**Distance to the site's neighbours and change in volume per atom of point defects in crystals that contain nitrogen**

Below are 7 point defects in crystals that contain nitrogen with their distance to the site's neighbours and change in volume per atom, each calculated with PBE using VASP.

| crystal | crystal structure | defect | mean distance to neighbours (Å) | change in volume (%) |
|---|---|---|---|---|
| ZrN | rock salt | 12.5% P | 2.485 | 6.76 |
| Hf2SN2 | P-3m1 | 25% C | 2.149 | 1.70 |
| Ga3AlN4 | Cmmm | 25% C | 2.138 | 3.04 |
| B2AsN | P-4m2 | 10% S | 1.939 | −0.97 |
| TaNb2V3N6 | P-6m2 | 5.56% C | 2.207 | 0.28 |
| InN | rock salt | 25% O | 2.389 | 4.55 |
| Al2InN3 | P3m1 | 25% Sn | 2.101 | 0.40 |

The distance to the site's neighbours tends to be larger where the change in volume per atom is larger. Ga3AlN4 with 25% C runs against this: its change in volume per atom is larger than that of TaNb2V3N6 with 5.56% C (3.04 % against 0.28 %), but its distance to the site's neighbours is smaller (2.138 Å against 2.207 Å). The largest change in volume per atom belongs to ZrN with 12.5% P, the smallest to B2AsN with 10% S.